### Computed work function and density of states near the Fermi level of selected films that contain gold

Table contents: work function and density of states near the Fermi level of 11 films that contain gold, from PBEsol calculations performed with GPAW 26.7.0. Geometries were taken from a preceding PBE relaxation.

| crystal | crystal structure | film | work function (eV) | DOS within 0.2 eV of the Fermi level (states/eV per atom) |
|---|---|---|---|---|
| AuPt(10-10) | R-3m | 4.9 Å | 5.81 | 1.00 |
| Au2Pd3(001) | – | 10 Å, Au at the surface | 5.37 | 1.29 |
| CoAu4(311) | – | 12 Å, Co at the surface | 5.25 | 1.00 |
| CoAuSi4(11-20) | R-3m | 5.9 Å | 4.77 | 0.45 |
| CoAuAs2S2(100) | P2_1 | 11.8 Å | 4.71 | 0.50 |
| TiCoAuMo(110) | P4mm | 9.0 Å | 4.68 | 1.20 |
| CoAuSi2(100) | Pmn2_1 | 10.5 Å | 4.65 | 0.52 |
| FeAu4(311) | – | 12 Å, Fe at the surface | 4.44 | 0.81 |
| In3Ag3Au2(0001) | – | 10 Å, In at the surface | 4.19 | 0.31 |
| CuAuSn2(11-20) | P-6m2 | 6.5 Å | 4.15 | 0.44 |
| AuBi2(111) | fluorite | 8.2 Å | 4.09 | 0.44 |

Among the listed crystals, work function is largest for AuPt(10-10) (5.81 eV) and smallest for AuBi2(111) (4.09 eV). The data show a general trend of density of states near the Fermi level rising with work function. CoAuSi4(11-20) deviates from this trend: its work function (4.77 eV) exceeds that of FeAu4(311) (4.44 eV), yet its density of states near the Fermi level (0.45 states/eV per atom) is lower than that of FeAu4(311) (0.81 states/eV per atom).